**The mean nearest-neighbour distance and minimum optical phonon frequency of crystals that contain lead**

Calculations with SevenNet-l3i5+D3(BJ) in SevenNet supplied the mean nearest-neighbour distance and minimum optical phonon frequency for the 11 crystals that contain lead listed here. The column for mean atomic mass stands apart from the others, since it is obtained from the formula alone.

```
crystal,structure,mean nearest-neighbour distance (Å),mean atomic mass (u),min. optical phonon at Γ (cm⁻¹)
Ba7CaPb8O24,Pm-3m,2.3314,76,-159
Ca2SnPbF8,P4mm,2.2649,47,-97
ZrTiPb2O6,P4/mmm,2.1556,65,-231
ZrSnPb2O6,Pmm2,2.1278,72,-94
Sr2TiPbO6,I4/m,2.1105,53,-75
ZrIn2PbO6,R32,2.1072,62,-249
HfTiPb2O6,P4mm,2.0587,74,39
ZrTiPb2O6,Pmm2,2.0488,65,-48
HfZn2PbO6,R3,2.0349,61,87
HfTi2Pb3O9,Cm,2.0317,69,34
ZrTiPb2O6,Amm2,2.0261,65,19
```

A larger mean nearest-neighbour distance usually goes along with a lower minimum optical phonon frequency, although the pattern is not strict. The tendency does not hold everywhere. For Ca2SnPbF8, the mean nearest-neighbour distance is 2.2649 Å, above the 2.1072 Å of ZrIn2PbO6, but the minimum optical phonon frequency of Ca2SnPbF8, −97 cm⁻¹, is higher than that of ZrIn2PbO6, −249 cm⁻¹. Of all the entries, HfZn2PbO6 shows the highest minimum optical phonon frequency and ZrIn2PbO6 the lowest: 87 cm⁻¹ against −249 cm⁻¹. Where the table lists a negative phonon frequency, the value is in fact imaginary. The structure in this form is therefore not stable. It should be kept in mind that such calculations say nothing about whether every one of these crystals can be synthesised. Some are known only as theoretical structures.